Crystals of space group P-4m2: minimum direct gaps

This table summarizes minimum direct gaps of 6 crystals of space group P-4m2, as computed at the HSEsol level with VASP 6.6.1. All structures had previously been relaxed at the PBE+D3(BJ) level. No calculation enters the mean atomic mass, which is fixed by the formula.

\begin{tabular}{lrr}
\hline
crystal & minimum direct gap (eV) & mean atomic mass (u) \\
\hline
CdCl2 & 4.2 & 61.1 \\
SiGeS4 & 2.7 & 38.2 \\
SiSnS4 & 2.5 & 45.8 \\
CdHgI4 & 2.3 & 136.8 \\
TiSiS4 & 2.1 & 34.0 \\
SiPbS4 & 1.6 & 60.6 \\
\hline
\end{tabular}

We see no systematic dependence of minimum direct gap on mean atomic mass here. Minimum direct gap decreases monotonically along SiGeS4 2.7 eV, SiSnS4 2.5 eV, SiPbS4 1.6 eV, where a single element moves down its group.